I ran HSE06 calculations in VASP for 12 crystals that contain cadmium, and the table gives the band gaps that came out of them. For the structures themselves I relied on a prior relaxation with PBE. The mean atomic mass is not a result of the calculations. It follows from the formula.

| crystal | structure | mean atomic mass (u) | band gap (eV) |
|---|---|---|---|
| CdHg2Te2Se | I-4m2 | 141.29 | 0.21 |
| ZnCdSn2Sb4 | Aem2 | 112.78 | 0.00 |
| Zn3Cd4Te7 | Imm2 | 109.93 | 1.50 |
| Cd6TeSe5 | P3m1 | 99.74 | 0.85 |
| Cd4TeSeS2 | P3m1 | 90.04 | 0.77 |
| Zn4CdSe5 | I-4m2 | 76.88 | 2.03 |
| Sr2CdP2 | Ibam | 69.92 | 1.68 |
| CdZnS2 | P6_3mc | 60.48 | 2.41 |
| Cs2CdFeGe6N6 | Fm-3m | 59.62 | 2.78 |
| ZrHfCd2O6 | R3 | 59.05 | 3.87 |
| Cd2SnO4 | Pbam | 58.22 | 1.86 |
| MgZn3Cd2O6 | P3m1 | 45.10 | 1.44 |

- The band gap ranges from 0.00 eV for ZnCdSn2Sb4 to 3.87 eV for ZrHfCd2O6.
- On the whole, the band gap is smaller where the mean atomic mass is higher, though not in every case.
- Zn4CdSe5 and MgZn3Cd2O6 go against this: with 76.88 u against 45.10 u, Zn4CdSe5 has the higher mean atomic mass, while its band gap (2.03 eV) is larger than that of MgZn3Cd2O6 (1.44 eV).
- The same kind of exception occurs with Zn3Cd4Te7 and Cd4TeSeS2. Although Zn3Cd4Te7 has a higher mean atomic mass (109.93 u, versus 90.04 u for Cd4TeSeS2), its band gap is larger, namely 1.50 eV versus 0.77 eV.
- Compare ZrHfCd2O6 with Cd2SnO4. With 59.05 u and 58.22 u, the two are almost alike in mean atomic mass, yet the band gap is 3.87 eV for ZrHfCd2O6 and 1.86 eV for Cd2SnO4.